## Crystals of space group Cmmm compared by minimum direct gaps

Using VASP with LDA, we obtained the minimum direct gaps of 9 crystals of space group Cmmm, listed in the table below. The mean atomic mass listed here is derived from the formula rather than calculated.

```
crystal     minimum direct gap (eV)  mean atomic mass (u)
Mg7ZnO8                       4.309                  22.7
Sr2CaTi3O9                    2.151                  33.5
MgZnO2                        2.074                  30.4
NbAsO4                        0.430                  38.6
ZrHf3O8                       3.731                  62.9
NbInO4                        2.078                  45.3
SiTeO4                        0.814                  36.6
ZrSnO4                        2.224                  45.7
ZrGe3O8                       2.054                  36.4
```

Knowing the mean atomic mass of a crystal here says little about its minimum direct gap. The minimum direct gap is largest for Mg7ZnO8 at 4.309 eV and smallest for NbAsO4 at 0.430 eV.